The table below lists elastic constant C33 and bulk modulus for 11 crystals that contain ruthenium, calculated with PET-OMat-S in UPET.

| crystal | structure | C33 (GPa) | bulk modulus (GPa) |
|---|---|---|---|
| CoNiRuSi6 | I4mm | 200 | 150 |
| Co2Ni2RuSi10 | R3m | 226 | 152 |
| TiPtRuW | P4mm | 229 | 208 |
| Ti2RhRu | P4/mmm | 241 | 190 |
| Ba2VRuO6 | P4/mmm | 296 | 156 |
| CoPdRu2 | P4/mmm | 315 | 227 |
| NiCuRu | P3m1 | 336 | 198 |
| Co3NiRu | R3m | 370 | 198 |
| TaRu6W | P4/mmm | 387 | 276 |
| RuWN2 | P6_3/mmc | 487 | 284 |
| TaRu9W2 | P-3m1 | 544 | 280 |

Broadly, a higher elastic constant C33 comes with a higher bulk modulus in this table, although the pattern is not strict. For Ba2VRuO6 and TiPtRuW the order is different: Ba2VRuO6 has the higher elastic constant C33 (296 GPa versus 229 GPa), while its bulk modulus (156 GPa) is lower than that of TiPtRuW (208 GPa). Taking the 4 crystals that contain tungsten separately, their mean bulk modulus comes to 262 GPa, while the others average 182 GPa.

These results say nothing about whether every one of these crystals can actually be made, and some are known only from calculations.